A table of volumes per atom for crystals of four elements

The values in the table below are the volumes per atom of 14 crystals of four elements, calculated with PBE using GPAW. The mean atomic mass follows from the formula of each crystal and is not one of the calculated results.

| crystal | structure | mean atomic mass (u) | volume per atom (Å³) |
|---|---|---|---|
| SrCaMn2Bi4 | P4mm | 134 | 28.83 |
| ZnCdSn2Sb4 | I-4 | 113 | 34.09 |
| Cs4SnPBr3 | P-6m2 | 102 | 52.06 |
| GeSnSeS | Pm | 76 | 24.35 |
| Ta2WMoSi8 | Cmm2 | 72 | 14.23 |
| Ba2ClOF | Cmme | 69 | 26.79 |
| TaPbSbO6 | F-43m | 67 | 13.99 |
| ZrTaAlC3 | Imm2 | 56 | 11.44 |
| Zn6Cu2CO | P4/mmm | 55 | 14.07 |
| V2CoRuSi2 | Pmn2_1 | 53 | 13.01 |
| Hf2VAlO8 | I-4 | 47 | 10.52 |
| Zr2HfGeO8 | P-42m | 47 | 10.97 |
| MgCdSe2O8 | C2/m | 35 | 13.91 |
| AlIn2B5N8 | P3m1 | 26 | 8.71 |

The mean atomic mass follows the volume per atom fairly well, in the sense that crystals whose volume per atom is larger mostly have a higher mean atomic mass too. Not every pair fits, though. Cs4SnPBr3 has a volume per atom of 52.06 Å³ and SrCaMn2Bi4 one of 28.83 Å³, so Cs4SnPBr3 is the one with the larger volume per atom, and still its mean atomic mass of 102 u is lower than the 134 u of SrCaMn2Bi4. MgCdSe2O8 and ZrTaAlC3 go against it too, since MgCdSe2O8 has the larger volume per atom (13.91 Å³ against 11.44 Å³) and yet its mean atomic mass is lower than that of ZrTaAlC3 (35 u against 56 u). The 3 crystals that contain tin have a mean volume per atom of 36.83 Å³, while the others average 15.13 Å³.